**Computed density of states near the Fermi level, distance to the site's neighbours, substitution energy and change in volume per atom of zinc-doped crystals that contain aluminium**

We calculated the density of states near the Fermi level, distance to the site's neighbours, substitution energy and change in volume per atom of 16 zinc-doped crystals that contain aluminium with PBEsol in VASP, and the table collects the results.

<table>
<tr><th>crystal</th><th>crystal structure</th><th>defect</th><th>DOS within 0.4 eV of the Fermi level (states/eV per atom)</th><th>mean distance to neighbours (Å)</th><th>substitution energy (eV)</th><th>change in volume (%)</th></tr>
<tr><td>YAl3</td><td>P6_3/mmc</td><td>Zn-doped, cell of 24 atoms</td><td>0.4</td><td>2.981</td><td>0.2</td><td>−0.56</td></tr>
<tr><td>Hf4Al3</td><td>P6/mmm</td><td>Zn-doped, cell of 28 atoms</td><td>0.5</td><td>2.894</td><td>0.3</td><td>−0.56</td></tr>
<tr><td>Al2Ni</td><td>CdI2 type</td><td>Zn-doped, cell of 27 atoms</td><td>0.4</td><td>2.520</td><td>0.4</td><td>−0.39</td></tr>
<tr><td>NbAl12</td><td>Im-3</td><td>Zn-doped, cell of 26 atoms</td><td>0.5</td><td>2.840</td><td>0.4</td><td>−0.38</td></tr>
<tr><td>Zr6AlSn</td><td>Pm-3</td><td>Zn-doped, cell of 32 atoms</td><td>1.2</td><td>3.076</td><td>0.6</td><td>−0.28</td></tr>
<tr><td>HfAl3</td><td>I4/mmm</td><td>Zn-doped, cell of 32 atoms</td><td>0.3</td><td>2.866</td><td>0.1</td><td>−0.26</td></tr>
<tr><td>La3Al11</td><td>Immm</td><td>Zn-doped, cell of 28 atoms</td><td>0.3</td><td>3.061</td><td>0.1</td><td>−0.22</td></tr>
<tr><td>Nb3Al</td><td>Pm-3n</td><td>Zn-doped, cell of 32 atoms</td><td>1.3</td><td>2.877</td><td>0.8</td><td>−0.21</td></tr>
<tr><td>Al3Cu2Ir</td><td>Cmmm</td><td>Zn-doped, cell of 24 atoms</td><td>0.2</td><td>2.743</td><td>0.3</td><td>−0.18</td></tr>
<tr><td>Al2Pt</td><td>antifluorite</td><td>Zn-doped, cell of 24 atoms</td><td>0.4</td><td>2.590</td><td>0.9</td><td>−0.07</td></tr>
<tr><td>Ti2AlN</td><td>P6_3/mmc</td><td>Zn-doped, cell of 32 atoms</td><td>0.4</td><td>2.888</td><td>0.6</td><td>−0.04</td></tr>
<tr><td>AlNi</td><td>CsCl type</td><td>Zn-doped, cell of 32 atoms</td><td>0.4</td><td>2.499</td><td>0.8</td><td>−0.04</td></tr>
<tr><td>NbAl5</td><td>R-3c</td><td>Zn-doped, cell of 36 atoms</td><td>0.3</td><td>2.819</td><td>0.5</td><td>−0.03</td></tr>
<tr><td>Al4In2As5P</td><td>P3m1</td><td>Zn-doped, cell of 36 atoms</td><td>0.4</td><td>2.677</td><td>0.8</td><td>0.03</td></tr>
<tr><td>TiTaAlC</td><td>P-3m1</td><td>Zn-doped, cell of 32 atoms</td><td>0.3</td><td>2.954</td><td>0.7</td><td>0.04</td></tr>
<tr><td>Al2CoNi3</td><td>P4mm</td><td>Zn-doped, cell of 24 atoms</td><td>1.0</td><td>2.464</td><td>1.0</td><td>0.32</td></tr>
</table>

The change in volume per atom and the substitution energy tend to rise together: a larger change in volume per atom usually means a higher substitution energy. Zn-doped NbAl5 and Zn-doped Nb3Al go against this tendency: Zn-doped NbAl5 has the larger change in volume per atom (−0.03 % against −0.21 %), yet its substitution energy, 0.5 eV, is lower than that of Zn-doped Nb3Al, 0.8 eV. Zn-doped La3Al11 and Zn-doped Al2Ni form a further exception: Zn-doped La3Al11 has the larger change in volume per atom (−0.22 % against −0.39 %), yet its substitution energy of 0.1 eV is lower than the 0.4 eV of Zn-doped Al2Ni. All defects here carry no charge. Their energies assume that atoms are exchanged with the pure elements.